Calculated density of states near the Fermi level and net spin moment per atom of crystals that contain oxygen

Calculations with SCAN in VASP 6.6.1 gave the density of states near the Fermi level and net spin moment per atom shown below for 10 crystals that contain oxygen. The crystal structures were relaxed beforehand with a different method, PBEsol. Mean atomic mass is derived from the formula, not from the calculations.

| crystal | structure | mean atomic mass (u) | DOS within 0.2 eV of the Fermi level (states/eV per atom) | net moment per atom (μB) |
|---|---|---|---|---|
| Sr2CuSbO6 | Fm-3m | 45.65 | 0.18 | 0.198 |
| Lu2MoN2O2 | P-6m2 | 72.27 | 0.18 | 0.139 |
| HfRuPb2O6 | I4/m | 79.00 | 0.28 | 0.200 |
| MgCoO2 | P4/mmm | 28.81 | 0.33 | 0.301 |
| TiTaO4 | Cmmm | 48.80 | 0.43 | 0.133 |
| TiNbO4 | I-4m2 | 34.13 | 0.45 | 0.110 |
| Fe2RuBiO6 | R3 | 51.77 | 0.45 | 0.100 |
| TiNbO4 | P4/mmm | 34.13 | 0.58 | 0.167 |
| Sr2HfRuO6 | I4/m | 55.08 | 0.71 | 0.000 |
| LaFeAsO | P4/nmm | 71.42 | 0.73 | 0.446 |

Sorting by net spin moment per atom gives no clear ordering of the density of states near the Fermi level. Averaged over the 3 crystals that contain ruthenium, the net spin moment per atom is 0.100 μB. Over the remaining crystals it is 0.213 μB.